Point defects in crystals that contain scandium: distance to the site's neighbours and change in volume per atom

This table summarizes calculated values of distance to the site's neighbours and change in volume per atom for 13 point defects in crystals that contain scandium. Each value comes from PET-OMat-S, as implemented in UPET.

| crystal | crystal structure | defect | mean distance to neighbours (Å) | change in volume (%) |
|---|---|---|---|---|
| ScBO3 | R-3c | 16.7% N | 1.44 | 1.8 |
| ScS | rock salt | Te-doped, cell of 32 atoms | 2.83 | 2.9 |
| ScAlIn2N4 | P-42m | 25% Cd | 2.26 | 0.8 |
| Sc5GaN6 | P-3m1 | 16.7% C | 2.25 | 1.9 |
| ScTi3N4 | R-3m | 16.7% Nb | 2.23 | 1.7 |
| Sc4AlN5 | R-3m | 20% Si | 2.78 | 13.6 |
| Mg3Sc2Ru | P4/mmm | Li-doped, cell of 54 atoms | 3.14 | -0.3 |
| Sc2AlN3 | C2/m | 25% Sr | 2.60 | 23.8 |
| Sc5InN6 | P-3m1 | Cd-doped, cell of 36 atoms | 2.42 | 1.1 |
| ScGaN2 | R-3m | 14.3% Ca | 2.34 | 1.6 |
| ScAl3O6 | R3 | Ti-doped, cell of 40 atoms | 2.05 | -0.8 |
| Sc3InN4 | I4/mmm | 12.5% C | 2.30 | 1.4 |
| ScIn3N4 | Pm-3m | 12.5% C | 2.33 | 1.1 |

Within this table, the distance to the site's neighbours and the change in volume per atom show no clear relation to each other. Although the distance to the site's neighbours of Te-doped ScS (2.83 Å) is close to that of Sc4AlN5 with 20% Si (2.78 Å), the change in volume per atom is quite different: 2.9 % for Te-doped ScS against 13.6 % for Sc4AlN5 with 20% Si.